The formation energy and longitudinal speed of sound of 10 crystals that contain silicon were obtained from SevenNet-l3i5 calculations performed with SevenNet 0.13.0 and are collected in the table.

```
crystal,formation energy (eV/atom),longitudinal speed of sound (km/s)
HfZn2SiO6 (R3),-2.312,5.08
HfNiIrSi2 (Cccm),-0.832,4.95
Pd2PtRuSi4 (Pm),-0.607,5.15
HfPdSi2 (Pmma),-0.516,4.49
TiNbSi3Ge (C2),-0.515,6.63
TiTaW2Si4 (Pmm2),-0.295,4.85
WMoSi2Ge2 (Cm),-0.224,5.87
Cd4SiGe3As4P4 (P1),-0.125,4.30
SiGe (Imm2),0.002,5.83
Si3Ge3Sn2 (P3m1),0.094,4.53
```

Of all entries, TiNbSi3Ge has the highest longitudinal speed of sound and Cd4SiGe3As4P4 the lowest, with 6.63 km/s and 4.30 km/s respectively. Within this table, the longitudinal speed of sound shows no recognisable trend with the formation energy.